### Table of elastic constant C12 and volume per atom for crystals that contain zinc

This table holds calculated values for 9 crystals that contain zinc. It gives their elastic constant C12 and volume per atom. PBE in GPAW was used.

| crystal | structure | C12 (GPa) | volume per atom (Å³) |
|---|---|---|---|
| ScZn2Au | Heusler | 91.0 | 16.6 |
| ZnSnAs2 | I-42d | 40.4 | 26.2 |
| Zn2CdSe3 | P3m1 | 36.0 | 25.5 |
| ZrZnAgC2 | I-4m2 | 100.3 | 19.1 |
| ZnPd | P4/mmm | 90.5 | 14.4 |
| ZnCdSeS | R3m | 38.5 | 24.6 |
| Zn2TeS | R3m | 32.7 | 24.6 |
| ZnCd2Te3 | P3m1 | 26.5 | 33.6 |
| ZnHgS2 | R3m | 40.3 | 23.4 |

- The largest value of the elastic constant C12 is 100.3 GPa, for ZrZnAgC2. The smallest is 26.5 GPa, for ZnCd2Te3.
- Crystals with a larger volume per atom mostly have a lower elastic constant C12.
- ZnSnAs2 is an exception. Its volume per atom is larger than that of Zn2TeS (26.2 Å³ against 24.6 Å³). But its elastic constant C12 is higher: 40.4 GPa against 32.7 GPa.
- Compare also ZrZnAgC2 with ZnPd. ZrZnAgC2 has the larger volume per atom of the two (19.1 Å³ and 14.4 Å³). Even so, the elastic constant C12 of ZrZnAgC2 is higher: 100.3 GPa, against 90.5 GPa for ZnPd.
- Among the crystals, 3 contain cadmium. On average, their elastic constant C12 is 33.7 GPa. The remaining crystals average 65.9 GPa.

PBE usually gives volumes slightly larger than measured. So its densities are slightly too low.